Results for crystals of two elements: elastic constant C13 and bulk modulus

For 10 crystals of two elements I computed the elastic constant C13 and bulk modulus with PET-MAD-S 1.6 in UPET. The table gives the results.

| crystal | C13 (GPa) | bulk modulus (GPa) |
|---|---|---|
| TaCu5 (P6_322) | 88.5 | 161.82 |
| AlSb (wurtzite) | 24.9 | 51.79 |
| CO2 (P4_12_12) | 66.1 | 141.64 |
| TaN (NiAs type) | 124.0 | 290.04 |
| NbMo (CsCl type) | 91.3 | 150.88 |
| HfO2 (I4_1/amd) | 137.3 | 183.39 |
| InAs (wurtzite) | 30.9 | 56.31 |
| Sn3P4 (P6_3/m) | 29.9 | 47.61 |
| Nb4Cu3 (P6/mmm) | 107.7 | 169.96 |
| HgSe (wurtzite) | 32.5 | 46.77 |

Of all entries, TaN shows the highest bulk modulus, at 290.04 GPa, while the lowest bulk modulus belongs to HgSe, at 46.77 GPa. Crystals with a higher bulk modulus mostly have a higher elastic constant C13 as well. Compared with HgSe, AlSb has a higher bulk modulus (51.79 GPa against 46.77 GPa) and still an elastic constant C13 that is lower (24.9 GPa against 32.5 GPa).